On the density of states near the Fermi level, distance to the site's neighbours and change in volume per atom of point defects in crystals that contain nitrogen

For 12 point defects in crystals that contain nitrogen, the table gives the density of states near the Fermi level, distance to the site's neighbours and change in volume per atom. The values come from calculations with r2SCAN, carried out in VASP.

| crystal | crystal structure | defect | DOS within 0.4 eV of the Fermi level (states/eV per atom) | mean distance to neighbours (Å) | change in volume (%) |
|---|---|---|---|---|---|
| B4AsN3 | P3m1 | 16.7% C | 0.1 | 1.59 | 11.3 |
| Hf4CN3 | R-3m | P-doped, cell of 32 atoms | 0.2 | 2.44 | 3.3 |
| ZrHfCN | R3m | Ti-doped, cell of 28 atoms | 0.2 | 2.27 | -1.4 |
| ZrN | I4/mmm | 25% C, −3% biaxial strain in the (001) plane | 0.3 | 2.25 | 1.3 |
| HfN | rock salt | 6.25% Li | 0.3 | 2.26 | -0.9 |
| TaNbN2 | P-3m1 | 5.56% S | 0.3 | 2.38 | 2.4 |
| Ta3W3N4 | P4mm | 25% O | 0.3 | 2.24 | 0.6 |
| Zr3HfN4 | Cmmm | Ti-doped, cell of 32 atoms | 0.3 | 2.24 | -0.9 |
| WMoN2 | P3m1 | 6.25% B | 0.3 | 2.18 | 0.6 |
| Ta2CN | P3m1 | 25% O, −3% biaxial strain in the (0001) plane | 0.4 | 2.18 | 0.8 |
| MoN | P6_3/mmc | 6.25% Cl | 0.5 | 2.35 | 3.1 |
| La3InN | Pm-3m | 12.5% C | 0.5 | 2.59 | 0.8 |

The change in volume per atom ranges from -1.4 % for Ti-doped ZrHfCN to 11.3 % for B4AsN3 with 16.7% C. The change in volume per atom and the distance to the site's neighbours show no clear relation in this table.